**Crystals of space group I-42d: calculated formation energy, band gap, density and lattice parameter a**

The table lists the formation energy, band gap, density and lattice parameter a of 8 crystals of space group I-42d. All values were calculated with PBEsol in CP2K.

\begin{tabular}{lrrrr}
\hline
crystal & formation energy (eV/atom) & band gap (eV) & density (g/cm³) & a (Å) \\
\hline
GaAgTe2 & -0.2076 & 0.146 & 5.9 & 6.3278 \\
AlAuS2 & -0.6216 & 0.604 & 5.8 & 5.5519 \\
ZnGeAs2 & -0.1088 & 0.000 & 5.2 & 5.7091 \\
ZnSiSb2 & 0.0829 & 0.417 & 5.0 & 6.0946 \\
ZnSiAs2 & -0.1435 & 0.897 & 4.6 & 5.6299 \\
KInSe2 & -0.8342 & 1.226 & 4.0 & 7.5718 \\
NaPN2 & -0.7502 & 4.613 & 3.1 & 4.9927 \\
NaGaS2 & -0.9842 & 2.419 & 2.9 & 6.3920 \\
\hline
\end{tabular}

Crystals with a larger band gap tend to have a lower formation energy. The trend does not hold for ZnSiSb2 relative to GaAgTe2. The band gap is larger for ZnSiSb2 (0.417 eV) than for GaAgTe2 (0.146 eV). The formation energy of ZnSiSb2 (0.0829 eV/atom) is nonetheless higher than that of GaAgTe2 (-0.2076 eV/atom). The mean formation energy is -0.0565 eV/atom over the 3 crystals that contain zinc. Over all other crystals it is -0.6796 eV/atom.